Calculated distance to the site's neighbours, maximum gap near the Fermi level and change in volume per atom of 15 point defects in crystals that contain germanium (PBEsol, VASP).

```
crystal     crystal structure                      defect  mean distance to neighbours (Å)  max. gap near the Fermi level (eV)  change in volume (%)
Si5Ge                   I-4m2  Sb-doped, cell of 30 atoms                           2.5976                               0.439                   1.6
Ge3Sn3N8                   R3   S-doped, cell of 28 atoms                           2.3853                               0.335                   4.7
Ba2ZnGe2O7            P-42_1m  Al-doped, cell of 24 atoms                           1.7664                               3.204                  -0.4
Zr3Ge3N8                 R-3m                    8.33% Nb                           1.9628                               1.108                  -0.3
Ge2SiN4                 I-42d  Ga-doped, cell of 28 atoms                           1.9079                               2.444                   0.8
GeSn3O8                    P2  Ga-doped, cell of 24 atoms                           2.0122                               1.372                  -1.7
Si3GeO8                  Immm  Bi-doped, cell of 48 atoms                           2.0990                               1.867                   4.1
CdGeP2                  I-42d  Au-doped, cell of 32 atoms                           2.4220                               0.622                  -1.0
HfGe5N8                   I-4  Sb-doped, cell of 28 atoms                           2.1302                               0.519                   2.7
GeSnO4                   Cmmm                      25% Ta                           2.0047                               1.142                   4.3
ZrPtGe           half-Heusler  Ir-doped, cell of 24 atoms                           2.6322                               1.261                   0.0
HfGeSn2N4                  Cm                      25% Sb                           2.1785                               1.096                  -1.1
Ge4SnTe5                   Cm  Bi-doped, cell of 30 atoms                           2.9572                               0.272                  -0.3
Ge3N4                  P6_3/m                     12.5% S                           2.2822                               0.411                  11.9
Si7Ge                    Amm2  As-doped, cell of 32 atoms                           2.4236                               0.253                  -0.3
```

Of all entries, Ge3N4 with 12.5% S has the largest change in volume per atom and Ga-doped GeSn3O8 the smallest change in volume per atom, at 11.9 % and -1.7 %. The change in volume per atom does not follow the maximum gap near the Fermi level in any clear way here.